Computed minimum direct gaps for crystals that contain lead

The values in the table below are the minimum direct gaps of 16 crystals that contain lead, calculated with PBE using VASP 6.6.1. The crystal structures themselves had been relaxed beforehand with PBEsol. I included the mean atomic mass, though it comes from the formula alone and not from the calculations.

```
crystal	structure	mean atomic mass (u)	minimum direct gap (eV)
CaZr2PbO6	P4mm	53	3.49
SrZr2PbO6	I-42m	57	3.45
PbSO3	P2_1/m	57	3.36
Ca2ZrPbO6	Fm-3m	47	3.03
TiSnPb2O6	Fm-3m	68	2.63
ZrSnPb2O6	P4/mmm	72	2.47
HfTiPb2O6	Pmm2	74	2.35
HgPbSe2	P3m1	141	0.62
HgPb2S3	P3m1	119	0.50
Pb5Te2S3	R-3m	139	0.41
CdPb6Se7	R-3m	136	0.32
PbS	rock salt	120	0.29
PbSe	rock salt	143	0.26
Pb6SeS5	C2/m	124	0.24
SnPb4TeSe4	R3m	139	0.17
SnPbTeS	R3m	121	0.15
```

The minimum direct gap and the mean atomic mass broadly run against each other here, so that a larger minimum direct gap usually comes with a lower mean atomic mass. An example that does not follow the pattern is HgPbSe2, whose minimum direct gap of 0.62 eV exceeds the 0.15 eV of SnPbTeS, while the mean atomic mass of HgPbSe2 (141 u) is higher than that of SnPbTeS (121 u). The 7 crystals that contain oxygen have a mean minimum direct gap of 2.97 eV, while the others average 0.33 eV.